Mean nearest-neighbour distance and density of crystals that contain tellurium

The table below collects the mean nearest-neighbour distance and density for 10 crystals that contain tellurium, computed with PET-OMat-S in UPET 0.3.1. As for the mean atomic mass, that's read straight off the formula rather than computed.

\begin{tabular}{lrrrr}
\hline
crystal & structure & mean nearest-neighbour distance (Å) & mean atomic mass (u) & density (g/cm³) \\
\hline
LuTe & WC type & 3.0564 & 151 & 9.0 \\
SnSb2Te4 & I-4m2 & 3.0521 & 125 & 6.0 \\
PtPb3TeSe3 & P4/mmm & 2.9761 & 148 & 8.8 \\
Ag2Te & P2\_1/c & 2.8782 & 114 & 8.1 \\
MgZnPb2Te4 & Cm & 2.8262 & 127 & 6.0 \\
Cd5Te3SeS & Pm & 2.7224 & 106 & 5.3 \\
Mg2Cd2Te3Se & C2 & 2.7159 & 92 & 4.6 \\
In2CuAuTe4 & I-4 & 2.6915 & 125 & 6.3 \\
CuBiTeSe & Pmc2\_1 & 2.5366 & 120 & 6.9 \\
MoTeO6 & P4/mmm & 1.9045 & 40 & 4.8 \\
\hline
\end{tabular}

On the whole, mean nearest-neighbour distance and mean atomic mass go up together, in the sense that crystals whose mean nearest-neighbour distance is larger mostly have a higher mean atomic mass. Not every pair fits. With 2.8782 Å, Ag2Te has a larger mean nearest-neighbour distance than In2CuAuTe4 (2.6915 Å), and still its mean atomic mass of 114 u is lower than that of In2CuAuTe4, 125 u. Of all the crystals here, LuTe gives the largest mean nearest-neighbour distance, 3.0564 Å, and MoTeO6 the smallest mean nearest-neighbour distance, 1.9045 Å.